## Calculated mean nearest-neighbour distance and band gap of films that contain calcium

We calculated the mean nearest-neighbour distance and band gap of 10 films that contain calcium with PBEsol, running the unnamed code, and the values are set out in the table below.

| crystal | crystal structure | film | mean nearest-neighbour distance (Å) | band gap (eV) |
|---|---|---|---|---|
| CaO2(010) | C2/c | 8.9 Å | 1.7530 | 2.152 |
| Ca2PN3(001) | Cmce | 5.6 Å | 1.8541 | 2.337 |
| CaF2(311) | fluorite | 11.4 Å | 2.2271 | 5.864 |
| CaGaPt(010) | Pnma | 6.6 Å | 2.6379 | 0.000 |
| BaSrCa2Sb2O(100) | I4mm | 12.0 Å | 2.7399 | 0.000 |
| CaGaSn(10-10) | – | 8 Å, Sn at the surface | 2.8480 | 0.000 |
| CaLi4Y(10-10) | – | 11 Å, Y at the surface | 3.1251 | 0.000 |
| CaLi2(10-10) | – | 11 Å, Ca at the surface | 3.1705 | 0.000 |
| CaMg2(10-10) | P6_3/mmc | 10.8 Å | 3.2057 | 0.000 |
| BaSrCa8(110) | P4/m | 6.2 Å | 3.7552 | 0.000 |

As a tendency, the band gap decreased across the table as the mean nearest-neighbour distance increased. An exception was found in CaF2(311) and CaO2(010). Although the mean nearest-neighbour distance was larger for CaF2(311) (2.2271 Å) than for CaO2(010) (1.7530 Å), the band gap of CaF2(311) was larger: 5.864 eV against 2.152 eV. Among the crystals of the table, BaSrCa8(110) had the largest mean nearest-neighbour distance, at 3.7552 Å, and CaO2(010) the smallest, at 1.7530 Å.